# Table of lattice parameter c, density and volume per atom for crystals of space group I2_12_12_1 that contain nitrogen

For 6 crystals of space group I2_12_12_1 that contain nitrogen I calculated the lattice parameter c, density and volume per atom with PET-OMat-S, using UPET 0.3.1, and collected the results below. The mean atomic mass is simply taken from each formula and isn't part of the calculated results.

```
crystal,mean atomic mass (u),c (Å),density (g/cm³),volume per atom (Å³)
GaSbAsN,70,11.49,5.7,20.29
GaInAsN,68,10.60,5.9,19.19
AlGaAsN,46,9.92,4.7,16.30
AlGaPN,35,9.76,3.8,15.31
MgZnC2N4,21,9.12,2.5,13.97
AlBPN,21,9.35,3.0,11.43
```

Of all the crystals here, MgZnC2N4 has the lowest density, 2.5 g/cm³, and GaInAsN the highest, 5.9 g/cm³. Crystals with a higher density mostly have a larger lattice parameter c as well, though not in every case.

Compare GaInAsN and GaSbAsN: GaInAsN has a density of 5.9 g/cm³ and GaSbAsN one of 5.7 g/cm³, so GaInAsN has the higher density. Its lattice parameter c is smaller, though: 10.60 Å for GaInAsN, 11.49 Å for GaSbAsN. 3 of the crystals contain arsenic. Their density averages 5.4 g/cm³, while the others come to 3.1 g/cm³.